This table reports the effective electron mass and band gap of 13 crystals of three elements, calculated with PBEsol using SIESTA. No calculation is involved in the mean atomic mass, which follows from the composition given by the formula.

| crystal | electron mass (mₑ) | mean atomic mass (u) | band gap (eV) |
|---|---|---|---|
| Pb2SeS (P-3m1) | 0.225 | 131.4 | 1.1 |
| ZnCd3Se4 (Cm) | 0.074 | 89.8 | 0.8 |
| ZnCd3Se4 (P3m1) | 0.074 | 89.8 | 0.8 |
| ZrHf3O8 (P-1) | 1.354 | 62.9 | 3.7 |
| HfSnO4 (P4/nbm) | 0.385 | 60.2 | 2.6 |
| Ca3In2P4 (Pnnm) | 0.347 | 52.6 | 0.7 |
| HfGeO4 (Fmmm) | 0.803 | 52.5 | 3.9 |
| ScInN2 (I-42d) | 0.475 | 46.9 | 2.0 |
| Y2AlN3 (R3) | 0.315 | 41.1 | 2.5 |
| SiGe5N8 (I-4) | 0.247 | 35.9 | 2.1 |
| LiNbO3 (Pna2_1) | 0.767 | 29.6 | 3.0 |
| Li7SbO6 (R3) | 0.639 | 19.0 | 3.6 |
| BPO4 (I-4) | 1.116 | 17.6 | 7.5 |

A mean effective electron mass of 0.844 mₑ is found for the 6 entries that contain oxygen, while the remaining entries give 0.251 mₑ. Moving to entries with a larger band gap, one usually finds that the effective electron mass is larger as well. Compared with Ca3In2P4, Pb2SeS has a larger band gap (1.1 eV vs. 0.7 eV) and still a smaller effective electron mass (0.225 mₑ vs. 0.347 mₑ), contrary to the trend. Likewise, Y2AlN3 shows the larger band gap when compared with ScInN2 (2.5 eV and 2.0 eV, respectively), but its effective electron mass is smaller (0.315 mₑ against 0.475 mₑ).